# Calculated band gaps of crystals of four elements

Calculations with LAK in VASP gave the band gaps of 7 crystals of four elements. The table shows the results. The geometries come from an earlier relaxation with rVV10. Unlike the other columns, the mean atomic mass is not computed. It is fixed by the formula.

```
crystal     structure  band gap (eV)  mean atomic mass (u)
FeSbSe2S2       P-6m2           0.00                    67
HfCdGe2O5        P3m1           0.41                    57
HfZnGe2O5        P3m1           0.57                    52
MgCd3Ge2O6       P4mm           0.00                    50
MgHfGe2O5        P3m1           1.26                    48
Al2B2AsN3       P-6m2           0.00                    24
Al2B2PN3        P-6m2           0.18                    19
```

Knowing the mean atomic mass of a crystal here says little about its band gap. Among these crystals, 3 contain hafnium. Their mean band gap is 0.75 eV. For the rest it is 0.04 eV.